### Films with (11-20) faces: surface energy and work function

Here are surface energy and work function for 11 films with (11-20) faces. None of these are measured. They were calculated with PBE in VASP.

\begin{tabular}{lrrrr}
\hline
crystal & crystal structure & film & surface energy (J/m²) & work function (eV) \\
\hline
MgZrN2(11-20) & R-3m & 4.8 Å & 2.7 & 3.496 \\
RhRu(11-20) & R-3m & 8.1 Å & 2.6 & 4.364 \\
SiC(11-20) & R-3m & 6.2 Å & 2.4 & 4.981 \\
ZrC(11-20) & R3m & 8.2 Å & 1.7 & 3.273 \\
FePd(11-20) & R-3m & 5.4 Å & 1.6 & 4.405 \\
Sc2Al(11-20) & P6\_3/mmc & 7.3 Å & 1.3 & 3.804 \\
ZrAl(11-20) & WC type & 10.8 Å & 1.2 & 3.169 \\
LuRuS2(11-20) & R-3m & 3.9 Å & 0.8 & 4.023 \\
Ag2F(11-20) & CdI2 type & 6.1 Å & 0.6 & 4.710 \\
Sn2SeS(11-20) & R-3m & 6.3 Å & 0.5 & 4.161 \\
Sb(11-20) & R-3m & 8.8 Å & 0.3 & 4.261 \\
\hline
\end{tabular}

SiC(11-20) has the largest work function, at 4.981 eV. ZrAl(11-20) has the smallest, at 3.169 eV. Work function does not tell us much about surface energy here. There is no clear pattern. Compare RhRu(11-20) and FePd(11-20). The work function is almost equal (4.364 eV, 4.405 eV). The surface energy is not (2.6 J/m², 1.6 J/m²). Split the table in two. The 3 crystals that contain zirconium have a mean work function of 3.313 eV. The rest have a mean of 4.339 eV.